Minimum direct gap, volume per atom and effective electron mass of crystals that contain arsenic

Values of minimum direct gap, volume per atom and effective electron mass for 13 crystals that contain arsenic are given below. They were computed with VASP using PBEsol.

| crystal | minimum direct gap (eV) | volume per atom (Å³) | electron mass (mₑ) |
|---|---|---|---|
| Na2AsPH8O10 (Pm) | 4.33 | 9.9 | 0.668 |
| Ba2TaAsO6 (Fm-3m) | 2.19 | 14.1 | 0.668 |
| Y2AsPO8 (I-4m2) | 4.22 | 12.5 | 0.643 |
| As2O5 (Fdd2) | 2.18 | 15.5 | 0.453 |
| Ba2AsCl (R-3m) | 0.98 | 35.1 | 0.433 |
| Lu2AsN (P3m1) | 0.86 | 22.3 | 0.254 |
| Rb2Ca2SbAs (P4mm) | 1.48 | 37.0 | 0.222 |
| NaCaAs (P4/nmm) | 1.27 | 29.5 | 0.196 |
| Al4Ga2As5P (Cm) | 1.04 | 22.4 | 0.189 |
| Cs2SnAs2 (Ibam) | 1.18 | 39.0 | 0.187 |
| Rb2SnAs2 (Ibam) | 1.03 | 35.9 | 0.158 |
| Ga3Sb2As5 (Imm2) | 0.86 | 26.5 | 0.157 |
| GaInAsP (I2_12_12_1) | 0.39 | 23.9 | 0.033 |

Of all entries, Na2AsPH8O10 has the largest minimum direct gap, at 4.33 eV, and GaInAsP the smallest, at 0.39 eV. The data show a general tendency for effective electron mass to increase as minimum direct gap increases. Cs2SnAs2 and Lu2AsN do not follow this tendency. The minimum direct gap of Cs2SnAs2 is larger (1.18 eV vs. 0.86 eV), yet its effective electron mass is smaller than that of Lu2AsN (0.187 mₑ vs. 0.254 mₑ). The 4 crystals that contain oxygen have a mean minimum direct gap of 3.23 eV. For the others, the mean is 1.01 eV. Calculations like these do not establish that every listed crystal can be made. Some are known only on paper.